The table below lists the electron affinity and ionisation energy of 13 single layers that contain tellurium, which I calculated with HSE06@PBE in GPAW 26.7.0. I did not relax the structures in this step. They had been relaxed with LDA beforehand.

| crystal | electron affinity (eV) | ionisation energy (eV) |
|---|---|---|
| GeTe | 3.147 | 4.01 |
| BiSb3Te6 | 3.968 | 5.06 |
| SnSb2Te4 | 3.981 | 4.70 |
| SnTe | 3.113 | 3.87 |
| Sn8TeSe4S3 | 3.142 | 4.22 |
| Sn8Te3Se4S | 3.181 | 3.96 |
| CdMoTeO6 | 4.047 | 8.65 |
| WTe2 | 3.080 | 4.86 |
| PbTe | 3.026 | 4.47 |
| Sb2Te2S | 3.993 | 5.02 |
| Sb4Te3S3 | 4.108 | 5.20 |
| SnBi2Te4 | 4.080 | 4.99 |
| GeBi2Te2S2 | 4.592 | 5.17 |

No crystal in the table exceeds GeBi2Te2S2 in electron affinity (4.592 eV), and none falls below PbTe (3.026 eV). I see a tendency for the electron affinity to follow the ionisation energy: where the ionisation energy is higher, the electron affinity is mostly larger too. One exception is WTe2: its ionisation energy is higher than that of Sn8Te3Se4S (4.86 eV against 3.96 eV), yet its electron affinity is smaller (3.080 eV against 3.181 eV). Crystals that contain bismuth (3 of them) average 4.213 eV in electron affinity, while the remaining ones average 3.482 eV.